Each row of the table is one of 16 films with (010) faces. The columns give the electron affinity, minimum direct gap and surface energy from PBEsol calculations. VASP 6.6.1 was used for all of them.

```
crystal           crystal structure    film  electron affinity (eV)  minimum direct gap (eV)  surface energy (J/m²)
ZrHfO4(010)                  P2_1/c   7.3 Å                    3.89                     3.70                  1.349
PdPtTe4(010)                 P2_1/c   6.8 Å                    4.70                     0.33                  0.341
LiYO2(010)                   P2_1/c   6.1 Å                    1.71                     2.88                  1.361
Cd5Te4Se(010)                   R3m   4.5 Å                    3.47                     1.96                  0.231
Al3Ga2P4N(010)                   Cm   5.6 Å                    4.90                     0.74                  0.991
AlGa2In2As5(010)                 Cm   4.1 Å                    3.74                     1.55                  0.531
Zn2CdO3(010)                   Imm2  20.0 Å                    5.66                     0.46                  0.969
AgBi2S3Br(010)               P2_1/m   8.0 Å                    4.32                     0.84                  0.369
RbKCu2O4(010)                  Amm2   9.4 Å                    3.26                     0.80                  0.224
ZnInAgTe3(010)                   Cm   8.9 Å                    3.89                     1.18                  0.278
ZnCd2Te3(010)                  Imm2   6.7 Å                    3.60                     1.52                  0.309
Mg2Zn3Te5(010)                  R3m   8.7 Å                    3.35                     2.18                  0.304
Sc3AlInN5(010)                   Cm   6.7 Å                    2.56                     1.56                  1.141
Al3Ga2As3P2(010)                 Cm   5.9 Å                    5.10                     0.63                  0.873
Na2CdCl4(010)                  Pbam   5.9 Å                    3.04                     4.05                  0.231
CaSc2ZrO6(010)               P2_1/c   5.1 Å                    1.74                     3.44                  0.830
```

The range of the surface energy runs from 0.224 J/m² for RbKCu2O4(010) to 1.361 J/m² for LiYO2(010). The electron affinity does not follow the surface energy in any clear way. Neither rises nor falls with the other. ZrHfO4(010) and LiYO2(010) have nearly the same surface energy: 1.349 J/m² and 1.361 J/m². Their electron affinity differs clearly: 3.89 eV against 1.71 eV.